Computed lattice parameter c, density and density of states near the Fermi level: crystals of space group I4_1/amd that contain carbon

Each row of the table below is one of 8 crystals of space group I4_1/amd that contain carbon. The columns give the lattice parameter c, density and density of states near the Fermi level, which we calculated with r2SCAN in the unnamed code.

| crystal | c (Å) | density (g/cm³) | DOS within 0.2 eV of the Fermi level (states/eV per atom) |
|---|---|---|---|
| Sc2C | 9.697 | 3.242 | 0.5 |
| TiNbC2 | 8.829 | 6.386 | 0.3 |
| TiTaC2 | 8.812 | 9.863 | 0.3 |
| ZrTaC2 | 9.165 | 10.270 | 0.3 |
| HfNbC2 | 9.126 | 10.379 | 0.3 |
| ZrTiC2 | 9.038 | 5.798 | 0.1 |
| HfTiC2 | 8.972 | 9.135 | 0.1 |
| ZrHfC2 | 9.353 | 9.540 | 0.1 |

We looked for a trend between the density and the lattice parameter c and did not find one in this table.